Using VASP with PBEsol, we computed the mean nearest-neighbour distance, surface energy and density of states near the Fermi level of 10 films that contain zirconium. The table gives the values.

| crystal | crystal structure | film | mean nearest-neighbour distance (Å) | surface energy (J/m²) | DOS within 0.2 eV of the Fermi level (states/eV per atom) |
|---|---|---|---|---|---|
| CsZr2As2(100) | I4/mmm | 9.1 Å | 2.86 | 1.0 | 0.651 |
| Zr2InCo2(100) | P4/mbm | 10.6 Å | 2.58 | 1.9 | 0.787 |
| ZrHfN2(010) | C2/m | 6.4 Å | 2.14 | 3.0 | 0.435 |
| ZrAlC2(110) | P4/mmm | 4.6 Å | 2.15 | 1.2 | 0.387 |
| ZrTiSi2(010) | P2_1/m | 5.5 Å | 2.49 | 2.1 | 0.547 |
| ZrNiSi2(100) | Pmn2_1 | 7.7 Å | 2.41 | 1.6 | 0.338 |
| ZrSi2(110) | Cmcm | 14.3 Å | 2.53 | 2.0 | 0.343 |
| ZrTiSi3Ge(100) | C2 | 6.5 Å | 2.55 | 1.8 | 0.599 |
| ZrTi2(10-10) | P6/mmm | 4.0 Å | 2.67 | 2.2 | 2.596 |
| Zr2NiPt(010) | Amm2 | 10.1 Å | 2.64 | 2.0 | 0.938 |

The density of states near the Fermi level ranged from 0.338 states/eV per atom for ZrNiSi2(100) to 2.596 states/eV per atom for ZrTi2(10-10). Crystals with a larger mean nearest-neighbour distance mostly had a higher density of states near the Fermi level as well, though not in every case. CsZr2As2(100) and Zr2NiPt(010) went against the tendency. The mean nearest-neighbour distance was larger for CsZr2As2(100) (2.86 Å) than for Zr2NiPt(010) (2.64 Å), while the density of states near the Fermi level of CsZr2As2(100) (0.651 states/eV per atom) was lower than that of Zr2NiPt(010) (0.938 states/eV per atom). We saw the same kind of deviation for ZrNiSi2(100) and ZrHfN2(010). Here ZrNiSi2(100) showed the larger mean nearest-neighbour distance (2.41 Å, compared with 2.14 Å for ZrHfN2(010)), but the density of states near the Fermi level computed for ZrNiSi2(100), 0.338 states/eV per atom, was lower than the 0.435 states/eV per atom computed for ZrHfN2(010). The 3 crystals that contain titanium had a mean density of states near the Fermi level of 1.247 states/eV per atom, the others one of 0.554 states/eV per atom.